For 15 point defects in crystals that contain aluminium, the change in volume per atom, substitution energy, distance to the site's neighbours and maximum gap near the Fermi level were calculated at the PBE level using the unnamed plane-wave code. The results are collected in the following table.

```
crystal        crystal structure                      defect  change in volume (%)  substitution energy (eV)  mean distance to neighbours (Å)  max. gap near the Fermi level (eV)
Sc2AlGaO6                     R3  Zr-doped, cell of 40 atoms                 1.900                       2.5                           2.1339                                 4.3
MgAl2O4                     Imma  Zn-doped, cell of 28 atoms                 1.922                       5.7                           2.0758                                 3.9
AlGaO3                       R3c  Ge-doped, cell of 40 atoms                 2.312                       5.8                           2.0526                                 3.0
Al2P3H3O9                 P6_3/m  Cl-doped, cell of 34 atoms                 5.816                       4.5                           2.3327                                 2.5
ScAlGa4N6                     Cm   P-doped, cell of 36 atoms                 3.536                       3.3                           2.3100                                 1.7
Al4GaP5                     Imm2  Ge-doped, cell of 30 atoms                 0.359                       2.1                           2.4336                                 1.6
Al2AsP                     P-4m2  Zn-doped, cell of 32 atoms                -0.075                       1.5                           2.4077                                 1.5
AlGa3P4                     Amm2  In-doped, cell of 32 atoms                 1.498                       0.5                           2.5297                                 1.5
MnAl2O4                   spinel  Fe-doped, cell of 56 atoms                -0.237                       1.3                           1.9954                                 1.4
Al3AsP2                     P3m1  Sb-doped, cell of 24 atoms                 2.191                       1.1                           2.5891                                 0.9
Al3GaIn2N6                  P3m1  Se-doped, cell of 36 atoms                 5.229                       1.8                           2.4992                                 0.8
ScAlGa2N4                  P-42m  Co-doped, cell of 32 atoms                 0.236                       4.3                           1.9623                                 0.6
Al2Ga5As6P                   R3m  Sn-doped, cell of 42 atoms                 2.019                       1.6                           2.6726                                 0.5
Al4In4Sb3AsP4                R3m  Mg-doped, cell of 32 atoms                -0.417                      -0.1                           2.6055                                 0.3
ScAlN2                     P-3m1  Ti-doped, cell of 48 atoms                -0.946                       0.1                           2.1338                                 0.2
```

In general, the larger the maximum gap near the Fermi level, the higher the substitution energy, although the trend is not strict. An exception: Zn-doped Al2AsP has a larger maximum gap near the Fermi level than Co-doped ScAlGa2N4 (1.5 eV and 0.6 eV), but the substitution energy of Zn-doped Al2AsP, 1.5 eV, is lower than that of Co-doped ScAlGa2N4, 4.3 eV.

Another counterexample follows from the values for In-doped AlGa3P4 and Sn-doped Al2Ga5As6P. The maximum gap near the Fermi level is 1.5 eV for In-doped AlGa3P4 and 0.5 eV for Sn-doped Al2Ga5As6P, and the substitution energy is 0.5 eV for In-doped AlGa3P4 and 1.6 eV for Sn-doped Al2Ga5As6P, so In-doped AlGa3P4 has the larger maximum gap near the Fermi level but its substitution energy is lower. The 5 crystals that contain oxygen have a mean maximum gap near the Fermi level of 3.0 eV. The others have a mean of 1.0 eV. Reading down the maximum gap near the Fermi level column, the largest value is that of Zr-doped Sc2AlGaO6, 4.3 eV, and the smallest value is that of Ti-doped ScAlN2, 0.2 eV. The defects carry no charge. Atoms added or removed are exchanged with the pure elements.